Point defects in crystals that contain silicon: calculated change in volume per atom and distance to the site's neighbours

For 7 point defects in crystals that contain silicon I computed change in volume per atom and distance to the site's neighbours at the RPBE level in GPAW 26.7.0. The table gives the values.

```
crystal     crystal structure                                           defect  change in volume (%)  mean distance to neighbours (Å)
SiC                    P6_3mc                        P-doped, cell of 32 atoms                  -0.5                            1.858
Si5GeSn2                   Cm                                           20% Al                   2.2                            2.574
WSi2                   I4/mmm  25% Ga, −0.5% biaxial strain in the (001) plane                   3.2                            2.666
Si2Ge13Sn                P3m1                                         7.69% In                   2.7                            2.703
TiSi2                    Fddd                                           25% Nb                   0.7                            2.722
HfSi                     Pnma                                           25% Nb                  -2.8                            2.728
Ti2NiPtSi4                 Pm                                           25% Bi                  12.6                            2.963
```

The largest change in volume per atom in the table belongs to Ti2NiPtSi4 with 25% Bi (12.6 %), the smallest to HfSi with 25% Nb (-2.8 %). I see no clear relation between the change in volume per atom and the distance to the site's neighbours in this table.